## Density, lattice parameter a and formation energy of crystals with the zinc-blende structure, calculated values

For this sheet I ran PET-OMAD-S+D3(BJ) calculations in UPET 0.3.1 on 9 crystals with the zinc-blende structure. The table gives the resulting density, lattice parameter a and formation energy. Unlike the other columns, the mean atomic mass comes from the formula and not from any calculation.

```
crystal  mean atomic mass (u)  density (g/cm³)  a (Å)  formation energy (eV/atom)
BAs                     42.87            5.347  4.740                       -0.03
AlAs                    50.95            3.803  5.625                       -0.36
ZnSe                    72.18            5.532  5.575                       -0.60
AlP                     28.98            2.410  5.426                       -0.51
AlSb                    74.37            4.380  6.087                       -0.03
CdTe                   120.00            6.045  6.413                       -0.27
MgSe                    51.64            3.393  5.869                       -1.17
InAs                    94.87            5.751  6.029                       -0.13
BeS                     20.54            2.476  4.794                       -1.19
```

Among these crystals, the lattice parameter a of CdTe is largest, at 6.413 Å, while that of BAs is smallest, at 4.740 Å. In most cases, the crystal with the higher mean atomic mass also has the larger lattice parameter a.

Not every pair follows this. For BAs the mean atomic mass is 42.87 u and for AlP it is 28.98 u, so BAs has the higher mean atomic mass, yet the lattice parameter a of BAs, 4.740 Å, is smaller than that of AlP, 5.426 Å. I find a steady rise in the lattice parameter a as one element is replaced by the next heavier one in its group: AlP 5.426 Å, AlAs 5.625 Å, AlSb 6.087 Å.